# Computed densities of states near the Fermi level for crystals of space group P4/mmm that contain silver

The following table contains calculated densities of states near the Fermi level for 9 crystals of space group P4/mmm that contain silver. The calculations were done with revTPSS in VASP 6.6.1. The structures used here are those obtained from an earlier relaxation with LDA. Unlike the other columns, the mean atomic mass was not calculated but obtained from the formula.

```
crystal     DOS within 0.2 eV of the Fermi level (states/eV per atom)  mean atomic mass (u)
LiIn2AgPt4                                                       0.26                 140.6
ZnIn2AgPt4                                                       0.23                 147.9
Al4Ni2AgRh                                                       0.43                  54.5
In2AgAuPt4                                                       0.19                 164.3
Al4Ni2AgIr                                                       0.42                  65.7
In2CuAgPt4                                                       0.24                 147.7
Al4Ni2CuAg                                                       0.22                  49.6
Al4CoNi2Ag                                                       0.51                  49.0
Al4Ni2AgRu                                                       0.46                  54.3
```

Al4CoNi2Ag has the highest density of states near the Fermi level in the table, at 0.51 states/eV per atom, while the lowest density of states near the Fermi level, 0.19 states/eV per atom, belongs to In2AgAuPt4. The density of states near the Fermi level and the mean atomic mass mostly move in opposite directions in this table: a higher density of states near the Fermi level usually goes with a lower mean atomic mass. This does not hold for LiIn2AgPt4 and Al4Ni2CuAg. Although the density of states near the Fermi level of LiIn2AgPt4 is higher (0.26 states/eV per atom compared with 0.22 states/eV per atom), its mean atomic mass of 140.6 u is higher than the 49.6 u of Al4Ni2CuAg. Averaged over the 4 crystals that contain indium, the density of states near the Fermi level is 0.23 states/eV per atom. For the remaining crystals, the mean is 0.41 states/eV per atom.